## Calculated volume per atom, formation energy and density for crystals of space group I4/mmm

This table covers 10 crystals of space group I4/mmm. It shows volume per atom, formation energy and density. These were computed with PET-OMat-S, using UPET. Mean atomic mass comes from the formula alone. No calculation is needed.

```
crystal     volume per atom (Å³)  mean atomic mass (u)  formation energy (eV/atom)  density (g/cm³)
K3Mn2Cl7                    27.5                 39.61                       −1.70            2.396
Se3S5                       19.3                 49.65                        0.44            4.264
Ti8Cr                       16.6                 48.33                        0.07            4.830
Ni2Mo3Si10                  14.7                 45.74                       −0.21            5.184
LaNdB8C4                     9.4                 29.83                        0.01            5.286
MgCu2                       14.1                 50.47                       −0.06            5.933
Cd2SnTe3                    30.1                121.05                       −0.29            6.685
TiGa3                       15.9                 64.26                       −0.36            6.710
Hf5TiCr2N8                  10.9                 72.27                       −1.46           11.005
ZrTa2                       19.9                151.04                        0.09           12.584
```

Density and mean atomic mass tend to go together. Where the density is higher, the mean atomic mass is usually higher too. LaNdB8C4 and Se3S5 are one exception. The density of LaNdB8C4 is higher (5.286 g/cm³ against 4.264 g/cm³). But its mean atomic mass is lower (29.83 u against 49.65 u).

The volume per atom of Se3S5 is 19.3 Å³. For LaNdB8C4 it is 9.4 Å³. This is why Se3S5 is the less dense crystal, even with the heavier atoms. Density depends only on mass and volume per atom. The density ranges from 2.396 g/cm³ for K3Mn2Cl7 to 12.584 g/cm³ for ZrTa2. Cd2SnTe3 and TiGa3 have nearly the same density: 6.685 g/cm³ and 6.710 g/cm³. Their mean atomic mass differs clearly: 121.05 u against 64.26 u.